# Density of states near the Fermi level and volume per atom of crystals of space group I4/mmm

The following table holds calculated values. It gives the density of states near the Fermi level and volume per atom for 8 crystals of space group I4/mmm. The calculations used PBEsol in GPAW. The mean atomic mass is fixed by the composition. It was not calculated.

| crystal | mean atomic mass (u) | DOS within 0.2 eV of the Fermi level (states/eV per atom) | volume per atom (Å³) |
|---|---|---|---|
| LaNi2Ge2 | 80.3 | 0.783 | 16.92 |
| ScNi2Ge2 | 61.5 | 0.771 | 14.69 |
| YNi2Ge2 | 70.3 | 0.652 | 15.64 |
| ZrV2Si2 | 49.9 | 0.547 | 15.00 |
| MoN | 55.0 | 0.446 | 11.38 |
| LaPd2P2 | 82.7 | 0.302 | 17.16 |
| LaAu2Si2 | 117.8 | 0.271 | 19.20 |
| LiAu3 | 149.5 | 0.225 | 16.25 |

The largest volume per atom belongs to LaAu2Si2. The smallest volume per atom belongs to MoN. The table shows a tendency. The mean atomic mass mostly grows with the volume per atom. Compare LaPd2P2 with LiAu3. The volume per atom is larger for LaPd2P2 (17.16 Å³ against 16.25 Å³). The mean atomic mass is lower for LaPd2P2 (82.7 u against 149.5 u). This runs against the tendency. The 3 crystals that contain lanthanum have a mean volume per atom of 17.76 Å³. The remaining crystals have a mean of 14.59 Å³.